## Calculated band gap, ionisation energy, surface energy and electron affinity of films that contain antimony

The table below lists the band gap, ionisation energy, surface energy and electron affinity of 9 films that contain antimony, all calculated at the PBE level with VASP.

| crystal | crystal structure | film | band gap (eV) | ionisation energy (eV) | surface energy (J/m²) | electron affinity (eV) |
|---|---|---|---|---|---|---|
| Y2Ni2BiSb(11-20) | R3m | 4.5 Å | 0.3 | 3.5 | 1.065 | 3.1 |
| Li3Sb(110) | Fm-3m | 4.6 Å | 0.6 | 3.5 | 0.501 | 2.9 |
| KMgSb(100) | P4/nmm | 9.7 Å | 1.0 | 3.5 | 0.410 | 2.6 |
| In5Sb2As2P(11-20) | R3m | 6.7 Å | 0.5 | 4.8 | 0.411 | 4.3 |
| Al2Ga2InSb5(100) | Imm2 | 4.5 Å | 1.2 | 4.9 | 0.379 | 3.8 |
| Ga2InSb2As(11-20) | P3m1 | 4.4 Å | 1.2 | 5.0 | 0.289 | 3.8 |
| In6Sb3AsP2(10-10) | P31m | 6.7 Å | 0.8 | 5.0 | 0.352 | 4.2 |
| GaSb(001) | Pa-3 | 3.8 Å | 1.3 | 5.1 | 0.237 | 3.9 |
| GaAlSb2(11-20) | P3m1 | 4.4 Å | 1.4 | 5.2 | 0.387 | 3.8 |

There is a general tendency for the ionisation energy to be higher in those crystals whose band gap is larger. The tendency does not hold for KMgSb(100) and In5Sb2As2P(11-20). Although the band gap of KMgSb(100) is larger (1.0 eV as against 0.5 eV), its ionisation energy of 3.5 eV is lower than the 4.8 eV of In5Sb2As2P(11-20). For the other crystals the mean band gap is 0.6 eV, while for the 4 that contain gallium it is 1.3 eV. The extremes of band gap are found in GaAlSb2(11-20) (1.4 eV) and Y2Ni2BiSb(11-20) (0.3 eV).